### Densities of states near the Fermi level of crystals that contain antimony

The table lists the densities of states near the Fermi level of 8 crystals that contain antimony, calculated with PBE in GPAW 26.7.0. Crystal structures come from a prior relaxation with PBEsol. Mean atomic masses are taken from the formula and were not calculated. Calculations of this kind do not show whether all of these crystals can be made, and some exist only on paper.

```
crystal      structure  mean atomic mass (u)  DOS within 0.2 eV of the Fermi level (states/eV per atom)
In2Cu2SnSb       P-4m2                   100                                                      0.332
ZrGeSb          P4/nmm                    95                                                      0.344
CoSb2             Pnnm                   101                                                      0.307
Ca2HgSb        Heusler                   101                                                      0.755
Ga2Tl2Bi3Sb         Pm                   162                                                      0.480
Hf3Nb3SnSb          R3                   132                                                      1.246
VPb2SbO6          Pmm2                    68                                                      0.231
AlGa3Sb2N2          Cm                    63                                                      0.211
```

- Where the mean atomic mass is higher, the density of states near the Fermi level is mostly higher as well.
- One exception: CoSb2 has a higher mean atomic mass than ZrGeSb (101 u against 95 u), while its density of states near the Fermi level is lower (0.307 states/eV per atom against 0.344 states/eV per atom).
- In2Cu2SnSb and Ca2HgSb have nearly the same mean atomic mass (100 u and 101 u) but clearly different density of states near the Fermi level: 0.332 states/eV per atom against 0.755 states/eV per atom.
- The density of states near the Fermi level is highest for Hf3Nb3SnSb (1.246 states/eV per atom) and lowest for AlGa3Sb2N2 (0.211 states/eV per atom).